We report the volume per atom, density and minimum direct gap of 11 crystals of three elements, calculated at the LDA level with CP2K. The column for mean atomic mass is taken from the formula and is not a result of the calculations.

| crystal | structure | volume per atom (Å³) | density (g/cm³) | minimum direct gap (eV) | mean atomic mass (u) |
|---|---|---|---|---|---|
| Zr3TiO8 | P-43m | 10.484 | 5.9 | 3.4 | 37.46 |
| ScAlO3 | I4/mcm | 8.987 | 4.4 | 2.7 | 23.99 |
| YAl3N4 | P3m1 | 11.786 | 4.0 | 2.5 | 28.23 |
| MgZn2O3 | I-4m2 | 11.586 | 4.9 | 1.4 | 33.84 |
| Zn4Te3Se | P4mm | 24.896 | 6.0 | 0.6 | 90.41 |
| AlB3As4 | Amm2 | 15.484 | 4.8 | 0.6 | 44.89 |
| GaBAs2 | R3m | 17.583 | 5.4 | 0.5 | 57.59 |
| AlIn3N4 | Pm | 13.866 | 6.4 | 0.5 | 53.43 |
| Mg2Cd3O5 | Imm2 | 14.008 | 5.5 | 0.4 | 46.58 |
| Cd4Te3Se | R3m | 32.002 | 5.9 | 0.2 | 113.93 |
| Zn2CdO3 | Cm | 12.783 | 6.3 | 0.2 | 48.53 |

Averaged over the 3 crystals that contain cadmium, the minimum direct gap is 0.3 eV. For the other crystals the mean is 1.5 eV. In broad terms, the mean atomic mass tends to be lower where the minimum direct gap is larger. Comparing Zn4Te3Se with Mg2Cd3O5 illustrates a departure from the trend. With a minimum direct gap of 0.6 eV against 0.4 eV, Zn4Te3Se might be expected to follow the pattern, yet its mean atomic mass of 90.41 u is higher than the 46.58 u found for Mg2Cd3O5.